The table lists the Poisson's ratio, bulk modulus, density and longitudinal speed of sound of 19 crystals that contain selenium, as calculated with PET-OMat-S in UPET 0.3.1. No conclusion can be drawn from such calculations as to whether each of these crystals can be made, and some have been described only on paper.

```
crystal      structure  Poisson's ratio  bulk modulus (GPa)  density (g/cm³)  longitudinal speed of sound (km/s)
Rb4MoSe4         P-43m             0.28               13.37              3.6                                 2.5
CuGe2Te2Se        Imm2             0.28               29.97              5.8                                 3.0
Hg3SeS2           P31m             0.35               45.49              7.3                                 3.0
NaGaHg2Se3S         Cm             0.35               36.58              5.6                                 3.1
Cd5Te4Se          Imm2             0.33               35.74              5.5                                 3.1
InAgSe2         Pmn2_1             0.36               40.65              5.4                                 3.3
SnPb2Se2S         Immm             0.29               48.04              7.0                                 3.4
Cd4Te2SeS         C2/m             0.31               52.03              6.6                                 3.5
In2CuAgSe4        Ama2             0.35               46.73              5.5                                 3.5
Mg3HgTe2Se2       Pmmm             0.34               49.54              5.7                                 3.6
Cd6TeSe2S3        P31m             0.35               45.99              5.0                                 3.6
LiScCo4Se8       F-43m             0.46               69.98              5.5                                 3.8
CuAgP2Se2       Pmc2_1             0.35               57.34              5.0                                 4.1
MgTiSe3            R-3             0.31               55.91              4.5                                 4.4
Mn2SeS            P3m1             0.34               51.63              3.8                                 4.5
Ge2SeS            R-3m             0.25               57.51              5.0                                 4.5
Mg4SnTeSe4         R3m             0.24               53.65              4.7                                 4.6
Cu3AsSeS3          R3m             0.35               70.44              4.7                                 4.6
Ge3SeS2          P-3m1             0.25               57.85              4.8                                 4.7
```

The longitudinal speed of sound ranges from 2.5 km/s for Rb4MoSe4 to 4.7 km/s for Ge3SeS2. A tendency is seen for the longitudinal speed of sound to rise with the bulk modulus: a higher bulk modulus mostly goes with a higher longitudinal speed of sound.

One exception is given by LiScCo4Se8, whose bulk modulus (69.98 GPa) is higher than that of Mg4SnTeSe4 (53.65 GPa) while its longitudinal speed of sound (3.8 km/s) is lower than that of Mg4SnTeSe4 (4.6 km/s). For the 3 entries that contain mercury, the mean longitudinal speed of sound comes to 3.2 km/s. The other entries give a mean of 3.8 km/s. Although Cd4Te2SeS and Mn2SeS have almost equal bulk moduli (52.03 GPa and 51.63 GPa), their longitudinal speeds of sound are clearly different, at 3.5 km/s and 4.5 km/s.